Table of densities of states near the Fermi level for crystals of space group P2/m

The values in this table are calculated densities of states near the Fermi level for 7 crystals of space group P2/m, obtained with LDA (VWN) as implemented in FLEUR. The crystal structures were relaxed beforehand with r2SCAN+D3(BJ). No calculation is needed for the mean atomic mass, which follows from the formula.

| crystal | mean atomic mass (u) | DOS within 0.2 eV of the Fermi level (states/eV per atom) |
|---|---|---|
| HfTiSe2S2 | 75 | 0.16 |
| HfPtTe4 | 147 | 0.43 |
| TaPtS4 | 84 | 0.53 |
| ZrSnSe4 | 88 | 0.29 |
| GeSeS | 61 | 0.16 |
| TiPtTe4 | 126 | 0.65 |
| HfSnSe2S2 | 87 | 0.22 |

Averaged over the 4 crystals that contain selenium, the density of states near the Fermi level is 0.21 states/eV per atom. For the rest it is 0.54 states/eV per atom. Across the table, the density of states near the Fermi level tends to be higher in crystals whose mean atomic mass is higher. The tendency does not hold for ZrSnSe4 and TaPtS4. Although the mean atomic mass of ZrSnSe4, 88 u, is higher than that of TaPtS4, 84 u, its density of states near the Fermi level of 0.29 states/eV per atom is lower than the 0.53 states/eV per atom of TaPtS4.